The table lists the maximum gap near the Fermi level and maximum atomic spin moment of 7 point defects in crystals that contain lead, calculated with HSE06@PBE in GPAW 26.7.0. Before these calculations, the structures had been relaxed with another method, PBE+D3(BJ).

<table>
<tr><th>crystal</th><th>crystal structure</th><th>defect</th><th>max. gap near the Fermi level (eV)</th><th>max. spin moment of an atom (μB)</th></tr>
<tr><td>Pb2I3Br</td><td>P3m1</td><td>Br vacancy, cell of 23 atoms</td><td>1.8</td><td>0.075</td></tr>
<tr><td>MgPb3I8</td><td>P2/m</td><td>H interstitial, cell of 25 atoms</td><td>1.4</td><td>0.167</td></tr>
<tr><td>Pb2I3Cl</td><td>P3m1</td><td>H interstitial, cell of 37 atoms</td><td>2.1</td><td>0.069</td></tr>
<tr><td>PbF4</td><td>I4/mmm</td><td>Pb vacancy, cell of 24 atoms</td><td>3.2</td><td>0.787</td></tr>
<tr><td>PbI2</td><td>CdI2 type</td><td>Ga-doped, −0.75% biaxial strain in the (0001) plane, cell of 27 atoms</td><td>1.5</td><td>0.235</td></tr>
<tr><td>MgPbI4</td><td>P-3m1</td><td>I vacancy (next to 3 Pb), cell of 23 atoms</td><td>1.6</td><td>0.095</td></tr>
<tr><td>SnPb2I4Br2</td><td>P3m1</td><td>Te-doped, cell of 36 atoms</td><td>2.0</td><td>0.202</td></tr>
</table>

Of all the crystals listed, the Pb vacancy in PbF4 has the largest maximum atomic spin moment (0.787 μB) and the H interstitial in Pb2I3Cl the smallest (0.069 μB). In this table, no clear link between the maximum atomic spin moment and the maximum gap near the Fermi level can be seen.